Band gaps across crystals of space group Cmmm

Logged here are 6 crystals of space group Cmmm with their band gaps, computed at the PBEsol level using FLEUR. The geometries used here come from an earlier relaxation with LDA. Mean atomic masses are worked out from the formulae alone and are not part of the computed results.

| crystal | mean atomic mass (u) | band gap (eV) |
|---|---|---|
| CoNi2Cu | 60.0 | 0.00 |
| HfSiO4 | 45.1 | 1.86 |
| ZrTiO4 | 33.8 | 2.20 |
| HfGeO4 | 52.5 | 1.72 |
| HfSnO4 | 60.2 | 2.49 |
| Co3NiSi8 | 38.3 | 0.00 |

Sorting by mean atomic mass does not bring the band gap into any recognisable order here. Splitting the table, the 3 crystals that contain hafnium average 2.02 eV in band gap, and the rest average 0.73 eV.